**Volume per atom, transverse speed of sound and band gap in a set of crystals of 5 elements**

We calculated the volume per atom, transverse speed of sound and band gap of 10 crystals of 5 elements with r2SCAN+D3(BJ), using the unnamed plane-wave code. The table shows the results.

\begin{tabular}{lrrrr}
\hline
crystal & structure & volume per atom (Å³) & transverse speed of sound (km/s) & band gap (eV) \\
\hline
BaSrHfTiO6 & Pmm2 & 13.3 & 3.826 & 3.0 \\
Sc3ZnGaCdO8 & R3m & 11.9 & 3.545 & 3.3 \\
ZrHfTiGeO8 & P2 & 12.4 & 3.088 & 3.4 \\
ZnGaIn3CdO8 & R3m & 12.6 & 2.879 & 1.8 \\
Al3In3SbAs3P2 & P31m & 25.3 & 2.774 & 1.3 \\
CuH12C4N20Cl2 & P4nc & 9.9 & 2.313 & 1.4 \\
Zn3Hg3TeSe3S2 & P31m & 25.2 & 1.723 & 0.4 \\
Zn3Hg3Te2Se3S & P31m & 26.8 & 1.679 & 0.4 \\
Zn2Hg2TeSe2S & R3m & 26.2 & 1.669 & 0.2 \\
Hg3BiSbS2Cl8 & Cm & 26.6 & 1.457 & 3.1 \\
\hline
\end{tabular}

Crystals with a higher transverse speed of sound mostly have a smaller volume per atom. An exception is BaSrHfTiO6, whose transverse speed of sound of 3.826 km/s is higher than that of CuH12C4N20Cl2 (2.313 km/s), while its volume per atom, 13.3 Å³, is larger than that of CuH12C4N20Cl2, 9.9 Å³. The 4 crystals that contain sulfur have a mean transverse speed of sound of 1.632 km/s, while the others have one of 3.071 km/s.